**Crystals of space group Pmn2_1, calculated effective hole mass, Debye temperature, band gap and mean nearest-neighbour distance**

We calculated effective hole mass, Debye temperature, band gap and mean nearest-neighbour distance for 13 crystals of space group Pmn2_1 with r2SCAN, using the unnamed code. The table gives the results.

| crystal | hole mass (mₑ) | elastic Debye temperature (K) | band gap (eV) | mean nearest-neighbour distance (Å) |
|---|---|---|---|---|
| LiAgCl2 | 2.13 | 139.9 | 2.9 | 2.405 |
| FeSbI | 0.82 | 318.2 | 0.6 | 2.553 |
| FeTeS | 0.76 | 467.1 | 0.7 | 2.370 |
| Al2AsP | 0.46 | 471.1 | 1.7 | 2.392 |
| YScO3 | 2.29 | 510.8 | 2.7 | 2.174 |
| FeAsI | 0.83 | 358.8 | 0.6 | 2.441 |
| CsRbPb2Cl6 | 1.78 | 146.1 | 3.7 | 2.953 |
| HfTiNi2Sn2 | 0.68 | 379.4 | 0.5 | 2.556 |
| FeTeSe | 0.54 | 413.6 | 0.6 | 2.428 |
| ZnAg2SnS4 | 0.44 | 227.0 | 0.8 | 2.395 |
| CsRbPb2I6 | 0.92 | 103.3 | 2.9 | 3.324 |
| GdYSc2O6 | 1.03 | 562.2 | 4.6 | 2.121 |
| FePI | 0.65 | 395.5 | 0.7 | 2.376 |

The Debye temperature ranges from 103.3 K for CsRbPb2I6 to 562.2 K for GdYSc2O6. The Debye temperature and the mean nearest-neighbour distance largely run against each other: a higher Debye temperature usually comes with a smaller mean nearest-neighbour distance. HfTiNi2Sn2 departs from this. Its Debye temperature is higher than that of LiAgCl2 (379.4 K against 139.9 K), yet its mean nearest-neighbour distance is larger (2.556 Å against 2.405 Å). Down the group, the Debye temperature declines steadily: FePI 395.5 K, FeAsI 358.8 K, FeSbI 318.2 K.